Computed values of minimum direct gap and ionisation energy for films that contain zinc

Below are 6 films that contain zinc with their minimum direct gap and ionisation energy. All values are calculated, with rev-vdW-DF2 in CP2K. Before the calculations, the crystal structures had been relaxed with PBEsol.

| crystal | crystal structure | film | minimum direct gap (eV) | ionisation energy (eV) |
|---|---|---|---|---|
| ZnSnSbAs(11-20) | R3m | 8.5 Å | 0.54 | 4.737 |
| ZnSb2O6(100) | P4_2/mnm | 4.7 Å | 1.57 | 8.117 |
| Zn3CdHgS5(11-20) | R3m | 7.8 Å | 1.69 | 5.951 |
| Zn3Hg2S5(11-20) | R3m | 5.9 Å | 1.78 | 6.109 |
| ZnSe(10-10) | wurtzite | 6.9 Å | 1.79 | 5.758 |
| ZnCd2SeS2(100) | I-4m2 | 4.1 Å | 1.93 | 5.733 |

In these data the minimum direct gap shows no clear dependence on the ionisation energy. I split the table into the 3 crystals that contain sulfur and the others. The mean minimum direct gap is 1.80 eV for the first group and 1.30 eV for the second. In this table the largest minimum direct gap belongs to ZnCd2SeS2(100), with 1.93 eV, and the smallest minimum direct gap to ZnSnSbAs(11-20), with 0.54 eV.